Calculated shear modulus, elastic constant C11, transverse speed of sound and elastic constant C33 for crystals that contain potassium

Here, 9 crystals that contain potassium are listed with their shear modulus, elastic constant C11, transverse speed of sound and elastic constant C33. Each value was computed with PET-OMat-S+D3(BJ) in UPET 0.3.1. We should keep one limit in mind. These calculations cannot tell whether each crystal can actually be made. Some are only known on paper.

| crystal | shear modulus (GPa) | C11 (GPa) | transverse speed of sound (km/s) | C33 (GPa) |
|---|---|---|---|---|
| K3LiCr2O8 (P-3m1) | 15 | 61 | 2.294 | 93.94 |
| RbKIBr (P4/mmm) | 6 | 22 | 1.406 | 32.24 |
| K2CuCl4 (P4/mmm) | 9 | 31 | 1.933 | 27.03 |
| K3Cr2CuO8 (P-3m1) | 22 | 88 | 2.565 | 104.39 |
| KLaBrN (R3m) | 21 | 83 | 2.144 | 69.63 |
| K2NiCl4 (P4/mmm) | 11 | 33 | 2.114 | 31.86 |
| K3Cr2AgO8 (P-3m1) | 12 | 55 | 1.910 | 76.36 |
| KHgSb (P6_3/mmc) | 15 | 73 | 1.588 | 24.54 |
| KCdP (P4/nmm) | 19 | 73 | 2.149 | 55.48 |

The highest elastic constant C33 in the table belongs to K3Cr2CuO8 (104.39 GPa). The lowest elastic constant C33 belongs to KHgSb (24.54 GPa). Most crystals with a higher elastic constant C33 also show a higher transverse speed of sound. This does not have to hold for every pair. Comparing RbKIBr and K2CuCl4 shows an exception. The elastic constant C33 is higher for RbKIBr (32.24 GPa) than for K2CuCl4 (27.03 GPa). The transverse speed of sound, however, is lower for RbKIBr (1.406 km/s) than for K2CuCl4 (1.933 km/s). Of the crystals in the table, 3 contain oxygen. Their mean elastic constant C33 is 91.56 GPa. The mean elastic constant C33 of all others is 40.13 GPa. RbKIBr and K2NiCl4 have nearly the same elastic constant C33, 32.24 GPa and 31.86 GPa. Their transverse speed of sound, however, is clearly different: 1.406 km/s against 2.114 km/s.